**Worked example with crystals that contain phosphorus and their maximum zone-centre phonon frequency without LO shift and c-axis thermal expansion coefficient at 300 K**

We calculated the maximum zone-centre phonon frequency without LO shift and c-axis thermal expansion coefficient at 300 K for 6 crystals that contain phosphorus and collected the results in the table below. The method was PBEsol, and the program was VASP 6.6.1.

| crystal | max. phonon at Γ, no LO shift (cm⁻¹) | c-axis thermal expansion coefficient at 300 K (×10⁻⁶/K) |
|---|---|---|
| K4HgP2 (R-3m) | 328.4 | 10 |
| Ga2SbP (P3m1) | 339.7 | 6 |
| MoP (NiAs type) | 461.7 | 6 |
| In2PN (R3m) | 485.3 | 4 |
| Ga2PN (P-4m2) | 491.5 | 4 |
| YPO4 (I4_1/amd) | 1031.2 | 5 |

The highest maximum zone-centre phonon frequency without LO shift in the table belonged to YPO4, with 1031.2 cm⁻¹, and the lowest to K4HgP2, with 328.4 cm⁻¹. The maximum zone-centre phonon frequency without LO shift and the c-axis thermal expansion coefficient at 300 K tended to move in opposite directions. Crystals whose maximum zone-centre phonon frequency without LO shift was higher mostly had a c-axis thermal expansion coefficient at 300 K that was smaller. Not all crystals followed this. Compared with In2PN, YPO4 had a higher maximum zone-centre phonon frequency without LO shift, 1031.2 cm⁻¹ against 485.3 cm⁻¹, and still a larger c-axis thermal expansion coefficient at 300 K, 5 ×10⁻⁶/K against 4 ×10⁻⁶/K.